Included here are 8 crystals that contain niobium, each with its elastic constant C13 and mean nearest-neighbour distance. The calculations were carried out in VASP 6.6.1 at the PBEsol level.

```
crystal  structure  C13 (GPa)  mean nearest-neighbour distance (Å)
NbCo2Pt     P4/mmm        191                                 2.61
NbCo2Rh     P4/mmm        190                                 2.60
Nb2CuRu     P4/mmm        189                                 2.71
Nb2VCN2      P-6m2        130                                 2.15
NbVC2       P4/mmm        125                                 2.15
NbSi2C3       P3m1        105                                 1.93
RbNbO3        P4mm         48                                 2.08
NbSeF2      P4/mmm         21                                 2.14
```

Nb2CuRu has the largest mean nearest-neighbour distance of all entries, at 2.71 Å. At the other end is NbSi2C3, with 1.93 Å. Crystals with a higher elastic constant C13 generally also have a larger mean nearest-neighbour distance, although the pattern is not without exceptions. The trend does not hold for NbSi2C3 and NbSeF2. Although NbSi2C3 has the higher elastic constant C13 of the two (105 GPa versus 21 GPa), its mean nearest-neighbour distance of 1.93 Å is smaller than that of NbSeF2 (2.14 Å).